Results on volume per atom and maximum zone-centre phonon frequency without LO shift for crystals that contain lead

Listed here are 11 crystals that contain lead with their volume per atom and maximum zone-centre phonon frequency without LO shift, each obtained from an LDA calculation in CP2K 2026.2.

```
crystal                     volume per atom (Å³)  max. phonon at Γ, no LO shift (cm⁻¹)
Pb2TeS (P4/mmm)                             28.5                                 95.08
Pb2SeS (Pmm2)                               25.8                                 96.12
Pb2SeS (P4/mmm)                             25.8                                109.61
RbPbBr3 (cubic perovskite)                  38.0                                115.00
SnPbSe2 (R-3m)                              26.3                                145.40
SnPbTeS (R3m)                               27.3                                165.94
Co2Sn3Pb (Fmm2)                             17.8                                214.07
Si5Sn2Pb (Cmm2)                             24.3                                433.93
Si7Pb (Amm2)                                21.3                                496.23
MgPb3O4 (P4/mmm)                            15.9                                585.97
Sc2SnPbO6 (R-3)                             13.6                                679.94
```

As a rule, a larger volume per atom goes along with a lower maximum zone-centre phonon frequency without LO shift in this table. Against this trend, SnPbTeS has a larger volume per atom than Pb2SeS (Pmm2) (27.3 Å³ and 25.8 Å³), but its maximum zone-centre phonon frequency without LO shift of 165.94 cm⁻¹ is higher than the 96.12 cm⁻¹ of Pb2SeS (Pmm2). The largest volume per atom in the table belongs to RbPbBr3, at 38.0 Å³, and the smallest to Sc2SnPbO6, at 13.6 Å³.